Calculated values of the minimum direct gaps are reported for 8 crystals that contain aluminium. GPAW was used throughout, with PBEsol as the method. Prior to these calculations, all structures were relaxed at the PBE level. The values of the mean atomic mass follow from the formula of each crystal and are not computed quantities.

```
crystal      structure  minimum direct gap (eV)  mean atomic mass (u)
AlGaSbP            R3m                      0.3                    62
Al3Ga3In2N8         Cm                      1.3                    39
Al4GaAs2P3        Imm2                      1.3                    42
AlInP2             R3m                      1.4                    51
Al2Ga3InN6       P-4m2                      1.4                    38
Al7InAs3P5          Cm                      1.5                    43
Sc2AlGaO6           R3                      4.4                    28
LaAl3O6             R3                      4.5                    32
```

In most cases, the minimum direct gap is smaller where the mean atomic mass is higher. This tendency does not hold for AlInP2 and Al3Ga3In2N8. Although AlInP2 has the higher mean atomic mass of the two (51 u against 39 u), its minimum direct gap, 1.4 eV, is larger than that of Al3Ga3In2N8, 1.3 eV. The mean minimum direct gap amounts to 1.1 eV for the 4 crystals that contain phosphorus and to 2.9 eV for the others. The minimum direct gap ranges from 0.3 eV for AlGaSbP to 4.5 eV for LaAl3O6.